We calculated electronic permittivity, c-axis phonon-limited electron mobility at 300 K and phonon-limited hole mobility at 300 K for 6 crystals of space group P3m1 that contain nitrogen. The runs used PBEsol in Quantum ESPRESSO. Results are in the table. For the mobility, the bands were fitted to HSE06 in VASP, and the electron–phonon couplings come from a GGA in Quantum ESPRESSO.

| crystal | electronic relative permittivity | c-axis phonon-limited electron mobility at 300 K (cm²/(V s)) | hole mobility at 300 K (cm²/(V s)) |
|---|---|---|---|
| YScGaN3 | 9.78 | 304.80 | 148.72 |
| YScN2 | 7.18 | 93.25 | 113.76 |
| ScAlGaN3 | 7.99 | 215.23 | 100.18 |
| AlGa2N3 | 5.44 | 1328.00 | 58.61 |
| Al2GaN3 | 5.00 | 482.16 | 31.55 |
| AlGaInN3 | 7.71 | 1361.67 | 29.25 |

The trend is negative. Crystals whose c-axis phonon-limited electron mobility at 300 K is higher usually show a lower phonon-limited hole mobility at 300 K. An exception: YScGaN3 has a higher c-axis phonon-limited electron mobility at 300 K than YScN2 (304.80 cm²/(V s), 93.25 cm²/(V s)), but a higher phonon-limited hole mobility at 300 K (148.72 cm²/(V s), 113.76 cm²/(V s)). For crystals that contain scandium (3 of them), the average phonon-limited hole mobility at 300 K is 120.89 cm²/(V s). For the others it is 39.80 cm²/(V s).